# Computed effective electron mass and minimum direct gap across crystals of space group Pnma

Calculations with r2SCAN+D3(BJ) in GPAW 26.7.0 give the effective electron mass and minimum direct gap shown here. The set holds 10 crystals of space group Pnma. Unlike the other values, the mean atomic mass is not computed. It is read off the formula.

| crystal | electron mass (mₑ) | mean atomic mass (u) | minimum direct gap (eV) |
|---|---|---|---|
| AsPO4 | 1.19 | 28 | 5.51 |
| BiSBr | 0.42 | 107 | 2.37 |
| BiSCl | 0.66 | 92 | 2.24 |
| BiSI | 0.36 | 123 | 2.14 |
| SbSBr | 0.42 | 78 | 2.12 |
| SbSI | 0.37 | 94 | 2.01 |
| BiSeI | 0.31 | 138 | 1.89 |
| AsSI | 0.27 | 78 | 1.83 |
| Sb2S3 | 0.42 | 68 | 1.58 |
| As2Se3 | 0.30 | 77 | 0.97 |

AsPO4 has the largest effective electron mass in the table, at 1.19 mₑ. AsSI has the smallest effective electron mass, at 0.27 mₑ. Look at effective electron mass and minimum direct gap side by side. A larger effective electron mass usually comes with a larger minimum direct gap. One exception is Sb2S3 compared with BiSI. The effective electron mass of Sb2S3 is larger (0.42 mₑ against 0.36 mₑ). Its minimum direct gap, 1.58 eV, is still smaller than the 2.14 eV of BiSI.